For this table we took 14 crystals that contain zinc and ran MACE-MPA-0 calculations in MACE 0.3.16 to get their mean nearest-neighbour distance, formation energy and density. The mean atomic mass in the table was not a calculated result. It followed directly from the formula. The calculations said nothing about whether all of these crystals can be made. A few of them exist only on paper.

| crystal | mean atomic mass (u) | mean nearest-neighbour distance (Å) | formation energy (eV/atom) | density (g/cm³) |
|---|---|---|---|---|
| MgZn3Si4O12 (C2) | 26.24 | 1.7106 | -2.5396 | 3.748 |
| MgZn2O3 (Cc) | 33.84 | 1.9911 | -1.9670 | 4.563 |
| Zn3GaInO6 (R3m) | 43.33 | 2.0036 | -1.7143 | 5.837 |
| CaZnCu4O6 (Pmm2) | 37.97 | 1.9602 | -1.2016 | 5.415 |
| Mg2Zn2SeS3 (Amm2) | 44.32 | 2.4157 | -1.0641 | 3.258 |
| ZnCuPb2O4 (P4/mmm) | 75.92 | 2.0516 | -0.9854 | 7.739 |
| MgZn4S5 (I-4) | 44.61 | 2.3691 | -0.9323 | 3.567 |
| Zn7CdS8 (P3m1) | 51.66 | 2.3704 | -0.7834 | 4.094 |
| SrCaZnN2 (Cmcm) | 44.22 | 2.0959 | -0.6569 | 4.099 |
| ZnPb6Se7 (R-3m) | 132.96 | 3.0295 | -0.5259 | 7.781 |
| BaCaZnN2 (Cmcm) | 54.16 | 2.1044 | -0.5237 | 4.497 |
| CsZn4P3 (P4/mmm) | 60.92 | 2.6102 | -0.3149 | 4.552 |
| ZrZn3 (P6_3/mmc) | 71.84 | 2.7332 | -0.2887 | 7.207 |
| ZnSb (Pbca) | 93.57 | 2.6882 | -0.0209 | 6.089 |

Looking down the mean nearest-neighbour distance column, ZnPb6Se7 came out on top with 3.0295 Å, while MgZn3Si4O12 was at the other end with 1.7106 Å. We saw mean atomic mass follow mean nearest-neighbour distance in the main, so that a larger mean nearest-neighbour distance usually went with a higher mean atomic mass. Take Mg2Zn2SeS3 and ZnCuPb2O4. Mg2Zn2SeS3 had a larger mean nearest-neighbour distance (2.4157 Å vs. 2.0516 Å) but a lower mean atomic mass (44.32 u vs. 75.92 u), which went against the trend.